**Table of band gaps for crystals that contain gallium**

For 13 crystals that contain gallium, the table gives the band gaps as calculated with RPBE using SIESTA 5.4.2. The crystal structures were relaxed with PBE beforehand. Mean atomic masses come from the chemical formulas, not from the calculations.

| crystal | mean atomic mass (u) | band gap (eV) |
|---|---|---|
| ScAl2GaO6 (R3) | 26.5 | 4.2 |
| ScAl3Ga2N6 (C2/m) | 29.1 | 2.9 |
| Al2Ga2P3N (Cm) | 37.5 | 1.1 |
| YSc3Ga2N6 (Pmm2) | 37.3 | 0.9 |
| ScGaN2 (R-3m) | 35.7 | 0.9 |
| GaInN2 (I-42d) | 53.1 | 0.5 |
| YAl3Ga2N6 (Pmm2) | 32.8 | 0.4 |
| GaCuTeSe (Cc) | 85.0 | 0.3 |
| YGa5 (P6/mmm) | 72.9 | 0.0 |
| Ga2Fe3Co3Ir2 (P4mm) | 86.8 | 0.0 |
| AlGaCo2Ag2O6 (Pmm2) | 43.9 | 0.0 |
| Ga2Fe3Co3Ag2 (P4mm) | 70.0 | 0.0 |
| Zr3Ga2 (P4/mbm) | 82.6 | 0.0 |

Where the mean atomic mass is higher, the band gap is usually smaller. Al2Ga2P3N runs against this: its mean atomic mass is higher than that of YAl3Ga2N6 (37.5 u against 32.8 u), yet its band gap is larger (1.1 eV against 0.4 eV). Crystals that contain scandium, 4 in number, average 2.2 eV in band gap. The remaining ones average 0.3 eV.